### Table: surface energy, electron affinity and ionisation energy for films with (11-20) faces

The table below lists the surface energy, electron affinity and ionisation energy of 10 films with (11-20) faces, all calculated with PBEsol in VASP 6.6.1.

```
crystal           crystal structure    film  surface energy (J/m²)  electron affinity (eV)  ionisation energy (eV)
Ga5SbAs4(11-20)                 R3m   6.1 Å                    0.7                   4.812                    4.92
Al3In2Sb5(11-20)                R3m   8.9 Å                    0.5                   4.084                    4.79
Na3LiS4(11-20)                P-6m2   8.6 Å                    0.4                   2.857                    4.14
GaInSbAs(11-20)                P3m1  10.7 Å                    0.5                   4.058                    4.82
CdTe(11-20)                wurtzite  11.5 Å                    0.2                   3.862                    5.36
GaCuSeS(11-20)                 P3m1   7.7 Å                    0.2                   4.449                    5.16
CaCuSb(11-20)              P6_3/mmc   8.8 Å                    1.0                   3.229                    3.98
Al2InBP4(11-20)                P3m1   3.8 Å                    0.4                   3.930                    5.20
Zn5Se2S3(11-20)                 R3m   3.9 Å                    0.4                   3.196                    6.01
Cd2AsCl(11-20)                  R3m   6.6 Å                    0.2                   4.004                    5.37
```

The highest ionisation energy belongs to Zn5Se2S3(11-20), with 6.01 eV, and the lowest ionisation energy to CaCuSb(11-20), with 3.98 eV. There is a rough trend in the table: a higher ionisation energy mostly comes with a lower surface energy.

For Ga5SbAs4(11-20) and Na3LiS4(11-20) the rule breaks down. The ionisation energy is 4.92 eV for Ga5SbAs4(11-20) and 4.14 eV for Na3LiS4(11-20), while the surface energy is 0.7 J/m² for Ga5SbAs4(11-20) and 0.4 J/m² for Na3LiS4(11-20), so the surface energy of Ga5SbAs4(11-20) is higher. Averaged over the 4 crystals that contain antimony, the ionisation energy is 4.63 eV, compared with 5.21 eV for the remaining ones.